### Elastic constant C44, elastic constant C12 and band gap computed for a set of crystals that contain oxygen

We report the elastic constant C44, elastic constant C12 and band gap of 15 crystals that contain oxygen. All values were computed with PBE in the unnamed plane-wave code.

| crystal | C44 (GPa) | C12 (GPa) | band gap (eV) |
|---|---|---|---|
| ZrO2 (P4_2/nmc) | 8.9 | 211 | 4.0 |
| VO2 (rutile) | 126.8 | 207 | 0.0 |
| Hf2AlCuO6 (R3) | 56.6 | 174 | 1.8 |
| VCr2AlO6 (R3) | 123.2 | 155 | 0.2 |
| VBO3 (R-3c) | 86.3 | 148 | 0.0 |
| LuScAlBiO6 (R3) | 65.4 | 134 | 2.7 |
| VAgO3 (Fd-3m) | 47.1 | 131 | 0.6 |
| Sc3GaO6 (R-3) | 63.7 | 130 | 4.2 |
| AlGaO3 (cubic perovskite) | 61.2 | 122 | 0.0 |
| YAlO3 (cubic perovskite) | 145.9 | 117 | 2.9 |
| CaLaTa2O6 (Fm-3m) | 4.7 | 99 | 0.0 |
| LaTi2CuO6 (P4/mmm) | 39.6 | 97 | 1.0 |
| Ba2TiPbO6 (P4/mmm) | 75.5 | 73 | 0.0 |
| Na3LiNb2Sb2O12 (R3) | 78.3 | 59 | 2.5 |
| GeO2 (P3_221) | 33.2 | 21 | 3.2 |

In this set, the elastic constant C44 does not follow the band gap in any clear way. For the 4 crystals that contain vanadium, the band gap averages 0.2 eV. For the others, it averages 2.0 eV. The band gaps here come from PBE. Such values are usually smaller than measured ones.